Calculated Debye temperature, shear modulus and density of crystals that contain tin

For 14 crystals that contain tin, the Debye temperature, shear modulus and density were determined by calculation. The method was PET-OMat-S and the code was UPET. Values of the mean atomic mass are derived from the formula rather than from the calculations.

```json
[
  {"crystal": "CuAgAu2Sn2", "structure": "Cmcm", "elastic Debye temperature (K)": 165.77, "shear modulus (GPa)": 19.88, "density (g/cm³)": 11.16, "mean atomic mass (u)": 133.80},
  {"crystal": "CoCuAgSn", "structure": "Pmm2", "elastic Debye temperature (K)": 249.89, "shear modulus (GPa)": 32.36, "density (g/cm³)": 9.41, "mean atomic mass (u)": 87.26},
  {"crystal": "GaCuAg5Sn", "structure": "Amm2", "elastic Debye temperature (K)": 159.77, "shear modulus (GPa)": 14.10, "density (g/cm³)": 9.25, "mean atomic mass (u)": 98.92},
  {"crystal": "CuAgPdSn", "structure": "Pmmm", "elastic Debye temperature (K)": 231.00, "shear modulus (GPa)": 30.49, "density (g/cm³)": 9.86, "mean atomic mass (u)": 99.14},
  {"crystal": "RbSnBr3", "structure": "cubic perovskite", "elastic Debye temperature (K)": 145.72, "shear modulus (GPa)": 8.21, "density (g/cm³)": 3.63, "mean atomic mass (u)": 88.78},
  {"crystal": "Ga3Sn", "structure": "Cm", "elastic Debye temperature (K)": 206.55, "shear modulus (GPa)": 18.39, "density (g/cm³)": 5.89, "mean atomic mass (u)": 81.97},
  {"crystal": "Mn6AlSn", "structure": "P-6m2", "elastic Debye temperature (K)": 382.01, "shear modulus (GPa)": 55.64, "density (g/cm³)": 7.42, "mean atomic mass (u)": 59.42},
  {"crystal": "Si11Sn", "structure": "C2", "elastic Debye temperature (K)": 529.51, "shear modulus (GPa)": 55.02, "density (g/cm³)": 2.76, "mean atomic mass (u)": 35.64},
  {"crystal": "Ag12Sn3Sb", "structure": "Pmm2", "elastic Debye temperature (K)": 165.45, "shear modulus (GPa)": 16.47, "density (g/cm³)": 9.41, "mean atomic mass (u)": 110.77},
  {"crystal": "In2AgSn", "structure": "P4/mmm", "elastic Debye temperature (K)": 119.93, "shear modulus (GPa)": 8.18, "density (g/cm³)": 7.62, "mean atomic mass (u)": 114.05},
  {"crystal": "CdSnSeO2", "structure": "P4/mmm", "elastic Debye temperature (K)": 325.20, "shear modulus (GPa)": 41.43, "density (g/cm³)": 6.21, "mean atomic mass (u)": 68.42},
  {"crystal": "Mg3Sn2PbSe6", "structure": "C2/m", "elastic Debye temperature (K)": 254.26, "shear modulus (GPa)": 27.59, "density (g/cm³)": 5.52, "mean atomic mass (u)": 82.61},
  {"crystal": "FeRu2Sn", "structure": "Heusler", "elastic Debye temperature (K)": 383.64, "shear modulus (GPa)": 83.86, "density (g/cm³)": 10.35, "mean atomic mass (u)": 94.17},
  {"crystal": "BaSn2", "structure": "P-3m1", "elastic Debye temperature (K)": 169.47, "shear modulus (GPa)": 16.37, "density (g/cm³)": 5.65, "mean atomic mass (u)": 124.92}
]
```

Across the table, the Debye temperature spans from 119.93 K in In2AgSn up to 529.51 K in Si11Sn. On the whole, the data show a positive tendency, with a higher Debye temperature mostly found alongside a higher shear modulus. CuAgAu2Sn2 and Ga3Sn run counter to this tendency. The shear modulus of CuAgAu2Sn2 (19.88 GPa) exceeds that of Ga3Sn (18.39 GPa), whereas the Debye temperature of CuAgAu2Sn2 (165.77 K) is lower than that of Ga3Sn (206.55 K). The mean Debye temperature is 181.97 K for the 6 crystals that contain silver and 299.55 K for all others.